For 8 crystals of space group Cc that contain selenium, lattice parameter c, Young's modulus, Poisson's ratio and transverse speed of sound were calculated with UPET at the PET-OMAD-S level, and the results are collected below.

| crystal | c (Å) | Young's modulus (GPa) | Poisson's ratio | transverse speed of sound (km/s) |
|---|---|---|---|---|
| Cu2HgPbSeS3 | 7.9145 | 44.0 | 0.379 | 1.6 |
| ZnCd3HgSe5 | 7.3354 | 46.3 | 0.356 | 1.7 |
| MgZn3Se4 | 7.7339 | 59.2 | 0.326 | 2.2 |
| GaCuSeS | 6.5797 | 79.6 | 0.322 | 2.4 |
| GaCuTeSe | 7.0262 | 64.5 | 0.318 | 2.0 |
| ZnWSe4 | 8.6390 | 39.5 | 0.290 | 1.5 |
| SiSe2 | 10.1591 | 33.1 | 0.217 | 1.9 |
| Ga2TeSeS | 7.1258 | 43.4 | 0.185 | 2.0 |

For Young's modulus, the range runs from 33.1 GPa for SiSe2 up to 79.6 GPa for GaCuSeS. With some exceptions, the crystals whose lattice parameter c is larger show a lower Young's modulus. The trend does not hold for MgZn3Se4 and Ga2TeSeS. Although MgZn3Se4 has the larger lattice parameter c (7.7339 Å against 7.1258 Å), its Young's modulus is higher: 59.2 GPa against 43.4 GPa. Taking the 3 crystals that contain copper separately, their mean Young's modulus is 62.7 GPa, and that of the others 44.3 GPa. Close in lattice parameter c, at 7.0262 Å and 7.1258 Å, GaCuTeSe and Ga2TeSeS still lie well apart in Young's modulus, with 64.5 GPa and 43.4 GPa.